This memo covers 8 films with (100) faces. For each one the table gives band gap and ionisation energy, as calculated with LDA in SIESTA. Structural relaxation was done separately and earlier, with PBEsol.

```
crystal	crystal structure	film	band gap (eV)	ionisation energy (eV)
LiTaO3(100)	Cmcm	13.2 Å	3.538	7.976
Li3SbO4(100)	I4/mmm	8.3 Å	1.911	6.278
Ga3AsN2(100)	Imm2	3.4 Å	2.450	5.750
LiMnPO4(100)	I-4	9.7 Å	1.319	5.723
Ga2SeS(100)	Pmn2_1	5.6 Å	0.298	5.534
ZrO2(100)	P4_2/nmc	9.0 Å	2.964	5.365
AlGaInAs3(100)	Imm2	8.2 Å	0.964	5.103
In5SbAs4(100)	I-4m2	6.6 Å	0.190	4.842
```

In most cases a larger band gap goes along with a higher ionisation energy. ZrO2(100) and Li3SbO4(100) are a case where it does not hold. ZrO2(100) has 2.964 eV for band gap and Li3SbO4(100) has 1.911 eV, yet the ionisation energy of ZrO2(100) is lower, at 5.365 eV against 6.278 eV. The highest ionisation energy in the table belongs to LiTaO3(100), at 7.976 eV, and the lowest to In5SbAs4(100), at 4.842 eV. If we split the table, the 3 crystals that contain lithium come to 6.659 eV on average for ionisation energy, and the remaining ones to 5.319 eV.